This memo covers 9 crystals of two elements. Their Fermi velocity and volume per atom were calculated with GPAW using PW91, and the results are tabulated below.

```
crystal             mean Fermi velocity (×10⁵ m/s)  volume per atom (Å³)
SrTl (CsCl type)                               7.6                 34.52
Si2Sn (I4/mmm)                                11.7                 19.92
Li3In (Fm-3m)                                  8.4                 18.37
TiSi (I-4m2)                                   3.8                 16.03
TaAl3 (I4/mmm)                                 3.4                 15.98
Al2Si (CdI2 type)                             13.6                 15.85
TiRh (P4/mmm)                                  3.5                 15.02
FePt3 (Cu3Au type)                             3.0                 15.00
VAl3 (I4/mmm)                                  2.1                 14.80
```

For volume per atom, the extremes are SrTl at 34.52 Å³ and VAl3 at 14.80 Å³, the former being the largest and the latter the smallest in the table. On the whole, crystals with a larger volume per atom also have a higher Fermi velocity.

SrTl and Al2Si are an exception: the volume per atom of SrTl is larger (34.52 Å³ against 15.85 Å³), but its Fermi velocity of 7.6 ×10⁵ m/s is lower than that of Al2Si (13.6 ×10⁵ m/s). Although the volume per atom of TiSi (16.03 Å³) is close to that of Al2Si (15.85 Å³), their Fermi velocities differ markedly: 3.8 ×10⁵ m/s against 13.6 ×10⁵ m/s.